## Calculated density of states near the Fermi level and mean nearest-neighbour distance of crystals of three elements

Below are the density of states near the Fermi level and mean nearest-neighbour distance of 7 crystals of three elements. All values come from calculations with rev-vdW-DF2 in CP2K.

| crystal | structure | DOS within 0.2 eV of the Fermi level (states/eV per atom) | mean nearest-neighbour distance (Å) |
|---|---|---|---|
| GeSb2Te4 | R-3m | 0.30 | 3.0499 |
| WSnTe4 | P-6m2 | 0.41 | 2.9560 |
| Cd5Te4Se | I4/mmm | 0.47 | 2.9545 |
| Ru2SiGe | Heusler | 0.18 | 2.5925 |
| TiNbSi4 | F222 | 0.27 | 2.5532 |
| Re2SeS3 | P3m1 | 0.83 | 2.4255 |
| TaWN2 | P-6m2 | 0.41 | 2.2007 |

Sorting the crystals by mean nearest-neighbour distance leaves the density of states near the Fermi level without any clear order, so the two appear unrelated in this set. The density of states near the Fermi level ranges from 0.18 states/eV per atom for Ru2SiGe to 0.83 states/eV per atom for Re2SeS3.